Table of defect formation energy, maximum shift of a host atom, maximum gap near the Fermi level and outward shift of the neighbours for selenium vacancies

Calculated with PBE in GPAW, the defect formation energy, maximum shift of a host atom, maximum gap near the Fermi level and outward shift of the neighbours of 7 selenium vacancies are set out below.

```
crystal      crystal structure                                                               defect  defect formation energy (eV)  max. shift of a host atom (Å)  max. gap near the Fermi level (eV)  mean outward shift of neighbours (Å)
GeSb2Te2Se2                  –                    Se vacancy (6-fold site), sheet, cell of 27 atoms                         1.566                          0.162                                 0.3                                 -0.01
Li2Se             antifluorite                                         Se vacancy, cell of 47 atoms                         4.497                          0.026                                 1.6                                 -0.03
LiGaSe2                    R3m                 Se vacancy (next to 1 Ga and 3 Li), cell of 27 atoms                         1.056                          0.542                                 0.7                                 -0.04
Pb2SeS                    R-3m                                         Se vacancy, cell of 27 atoms                         2.201                          0.079                                 0.5                                 -0.07
Zn2SeS                   P-4m2  Se vacancy, −1% biaxial strain in the (001) plane, cell of 31 atoms                         3.256                          0.696                                 1.7                                 -0.15
Cd3SeS2                   P3m1                           Se vacancy (site 1 of 2), cell of 35 atoms                         2.557                          0.567                                 1.0                                 -0.28
Cd4SeS3                  P-43m                                         Se vacancy, cell of 31 atoms                         2.730                          0.593                                 1.5                                 -0.35
```

The values of maximum gap near the Fermi level span the interval between the Se vacancy in GeSb2Te2Se2, with 0.3 eV, and the Se vacancy in Zn2SeS, with 1.7 eV. On the whole, a higher defect formation energy goes with a larger maximum gap near the Fermi level. The tendency does not hold for the Se vacancy in GeSb2Te2Se2 and the Se vacancy in LiGaSe2. Here the crystal with the higher defect formation energy, the Se vacancy in GeSb2Te2Se2 (1.566 eV against 1.056 eV), has the smaller maximum gap near the Fermi level (0.3 eV against 0.7 eV). All defects are taken to be neutral, with energies referred to exchange of atoms with the pure elements.